## Overview of net spin moments per atom for crystals of space group I4/mmm

This page gives calculated net spin moments per atom for 8 crystals of space group I4/mmm. The calculations were done in GPAW 26.7.0 at the LDA level. Before these calculations, all structures were relaxed with PBEsol. The mean atomic mass in the table comes straight from the formula, not from the calculations.

| crystal | net moment per atom (μB) | mean atomic mass (u) |
|---|---|---|
| Ba2NiI2Cl4 | 0.22 | 80.99 |
| K3Re2Br10O | 0.15 | 81.55 |
| Co2PtMo | 0.00 | 102.22 |
| MnAl2Ni3 | 0.63 | 47.50 |
| CeGa2Ir2 | 0.08 | 132.80 |
| Fe2CoPt | 1.70 | 91.43 |
| FeCo2Pd | 1.57 | 70.03 |
| Fe2PdPt | 1.59 | 103.30 |

The net spin moment per atom and the mean atomic mass show no obvious trend against each other in this set. In terms of net spin moment per atom, Co2PtMo sits at the low end with 0.00 μB and Fe2CoPt at the high end with 1.70 μB.